Point defects in crystals that contain silver: defect formation energy, outward shift of the neighbours and maximum shift of a host atom

This table holds defect formation energy, outward shift of the neighbours and maximum shift of a host atom for 7 point defects in crystals that contain silver. The values come from MACE-MPA-0 calculations run in MACE.

```
crystal    crystal structure                                                                      defect  defect formation energy (eV)  mean outward shift of neighbours (Å)  max. shift of a host atom (Å)
EuAgAs              P6_3/mmc                                                As vacancy, cell of 23 atoms                         2.448                                 -0.84                            0.8
Cu3AgBr4               P-42m  Cu-on-Ag antisite, −2% biaxial strain in the (001) plane, cell of 32 atoms                         0.181                                 -0.20                            0.2
AgW3                    P2/m                                   W vacancy (site 2 of 2), cell of 23 atoms                         2.306                                 -0.04                            0.4
ZnCuAgPt                Pmm2                                                Zn vacancy, cell of 31 atoms                         1.103                                 -0.03                            0.2
K4AgAuSb2               C2/m                                         Au-on-Ag antisite, cell of 32 atoms                        -0.412                                 -0.02                            0.1
Al5Ag3                  Amm2                 Al-on-Ag antisite (next to 4 Ag and 8 Al), cell of 32 atoms                         0.128                                 -0.01                            0.0
ZnAg3               P6_3/mmc                                         Ag-on-Zn antisite, cell of 24 atoms                         0.042                                  0.02                            0.0
```

In most pairs, the crystal with the larger outward shift of the neighbours has the smaller maximum shift of a host atom. An exception appears with the W vacancy in AgW3 (outward shift of the neighbours -0.04 Å, maximum shift of a host atom 0.4 Å) and the Cu-on-Ag antisite in Cu3AgBr4 (outward shift of the neighbours -0.20 Å, maximum shift of a host atom 0.2 Å): the crystal with the larger outward shift of the neighbours, the W vacancy in AgW3, has the larger maximum shift of a host atom. The Ag-on-Zn antisite in ZnAg3 tops the table in outward shift of the neighbours with 0.02 Å, while the As vacancy in EuAgAs comes last with -0.84 Å. All defects here are neutral. Their energies are given for atoms exchanged with the pure elements.